### Computed density of states near the Fermi level, degree of spin polarisation near the Fermi level and maximum atomic spin moment for selected crystals of two elements

The values in the table were not taken from experiment but calculated with PBEsol in Quantum ESPRESSO 7.5: they gave the density of states near the Fermi level, degree of spin polarisation near the Fermi level and maximum atomic spin moment of 9 crystals of two elements. We obtained the mean atomic mass from the formula of each crystal, not from the calculations.

```
crystal,DOS within 0.2 eV of the Fermi level (states/eV per atom),degree of spin polarisation (%),mean atomic mass (u),max. spin moment of an atom (μB)
Fe3Si (Pm-3n),0.8,7,49,2.120
Co3Ag (Imm2),0.9,62,71,1.798
Co5Cu3 (R-3m),1.0,71,61,1.709
VMn (WC type),1.7,6,53,1.314
Fe2Co5 (C2/m),0.9,64,58,2.488
CoCu3 (Cmmm),0.7,54,62,1.663
FeW3 (Fm-3m),0.6,21,152,1.977
Ni3Pd (P6_3/mmc),1.9,83,71,0.746
Ni3Pd (Cmmm),1.6,80,71,0.782
```

Crystals with a higher density of states near the Fermi level mostly had a smaller maximum atomic spin moment, though the tendency was not strict. Comparing Fe2Co5 with CoCu3 gave a counterexample. The density of states near the Fermi level of Fe2Co5, 0.9 states/eV per atom, was higher than that of CoCu3, 0.7 states/eV per atom, whereas its maximum atomic spin moment, 2.488 μB, was larger than the 1.663 μB found for CoCu3.